**Point defects in crystals that contain oxygen, maximum atomic spin moment and distance to the site's neighbours**

I ran PBEsol calculations in VASP 6.6.1 for 11 point defects in crystals that contain oxygen, and the table collects their maximum atomic spin moment and distance to the site's neighbours.

\begin{tabular}{lrrrr}
\hline
crystal & crystal structure & defect & max. spin moment of an atom (μB) & mean distance to neighbours (Å) \\
\hline
SiGeO4 & C222\_1 & Sb-doped, cell of 24 atoms & 0.21 & 1.983 \\
SiGe2SnO8 & C2 & Al-doped, cell of 24 atoms & 0.23 & 1.751 \\
NaNO3 & R-3c & 25\% Si & 0.25 & 1.573 \\
Sc2AlGaO6 & R3 & Zr-doped, cell of 40 atoms & 0.25 & 2.126 \\
ZrHfO4 & Pc & 12.5\% N & 0.43 & 2.218 \\
LaNbO4 & C2/c & N-doped, cell of 24 atoms & 0.48 & 1.914 \\
Sr2RuSnO6 & I4/m & 16.7\% N & 0.55 & 1.973 \\
MgZnO2 & Cm & 11.1\% Cu & 0.58 & 1.982 \\
HgPbO3 & R-3c & 16.7\% N & 0.61 & 2.240 \\
MgWO4 & P2/c & 25\% Cu & 0.62 & 2.073 \\
SrRuO3 & I4/mcm & 4.17\% N & 1.20 & 1.787 \\
\hline
\end{tabular}

Distance to the site's neighbours ranges from 1.573 Å for NaNO3 with 25% Si up to 2.240 Å for HgPbO3 with 16.7% N. I see no clear relation between maximum atomic spin moment and distance to the site's neighbours in this table.